Below are calculated maximum shift of a host atom and outward shift of the neighbours for 10 point defects in crystals that contain selenium. Method: PET-OMat-S, program: UPET.

```
crystal      crystal structure                                                                        defect  max. shift of a host atom (Å)  mean outward shift of neighbours (Å)
Cd4HgTe3Se2               Imm2                             Hg-on-Cd antisite (site 2 of 4), cell of 30 atoms                            0.0                                   0.0
Pb2SeS                    R-3m  S-on-Se antisite, +1.5% biaxial strain in the (0001) plane, cell of 28 atoms                            0.1                                  -0.1
Pt4SeS7                      –                             Pt vacancy (next to 6 S), sheet, cell of 35 atoms                            0.1                                   0.1
Pt3Te4Se2                   Cm                                    Te vacancy (site 3 of 4), cell of 26 atoms                            0.1                                   0.1
BiSb3Te4Se2                  –                      Sb-on-Te antisite (site 1 of 4), sheet, cell of 20 atoms                            0.2                                  -0.1
Pb4TeSe2S                 C2/m                                            Te-on-S antisite, cell of 32 atoms                            0.2                                   0.2
MgSe               zinc blende                                           Se-on-Mg antisite, cell of 32 atoms                            0.2                                   0.1
ZnCdSe2                    R3m                                                  Cd vacancy, cell of 27 atoms                            0.3                                  -0.2
CsFeSe2                   Immm                                    Se vacancy (2-fold site), cell of 31 atoms                            0.4                                   0.2
Cd2SeS                     R3m                                    Se vacancy (site 1 of 2), cell of 31 atoms                            0.7                                  -0.3
```

Mean outward shift of the neighbours: -0.2 Å for the 3 crystals that contain cadmium, 0.1 Å for all others. I don't see any clear relation between maximum shift of a host atom and outward shift of the neighbours in this table.